Effective electron mass and band gap of crystals that contain indium from calculation

We calculated the effective electron mass and band gap of 10 crystals that contain indium with LDA, using SIESTA, and collect the results in the table below. The column for the mean atomic mass contains values derived from the chemical formulae, not from the calculations. With LDA, calculated band gaps usually fall below the measured ones.

| crystal | structure | electron mass (mₑ) | band gap (eV) | mean atomic mass (u) |
|---|---|---|---|---|
| NbInO4 | Cmmm | 0.630 | 1.9 | 45 |
| AlInCu2O4 | C2/m | 0.508 | 1.1 | 42 |
| Sc3Al2InN6 | P3m1 | 0.361 | 1.9 | 32 |
| Al2GaInO6 | P-3m1 | 0.303 | 2.8 | 33 |
| AlInO3 | R3 | 0.284 | 2.4 | 38 |
| Ga3In3WO12 | R3 | 0.275 | 2.2 | 49 |
| InSbS3 | R3m | 0.245 | 0.6 | 67 |
| Al4Ga2In2Te3Se5 | Pm | 0.146 | 0.7 | 78 |
| Ga2In6Se5S3 | Pm | 0.087 | 0.5 | 82 |
| Ga4In2As3P3 | Cm | 0.047 | 0.5 | 69 |

- The mean atomic mass and the effective electron mass are inversely correlated: where the mean atomic mass is higher, the effective electron mass is usually smaller.
- This trend is not without exceptions. NbInO4 has a higher mean atomic mass than Al2GaInO6 (45 u against 33 u), yet its effective electron mass is larger (0.630 mₑ against 0.303 mₑ).
- Separating the 5 crystals that contain gallium from the rest gives mean values of the effective electron mass of 0.172 mₑ and 0.406 mₑ, respectively.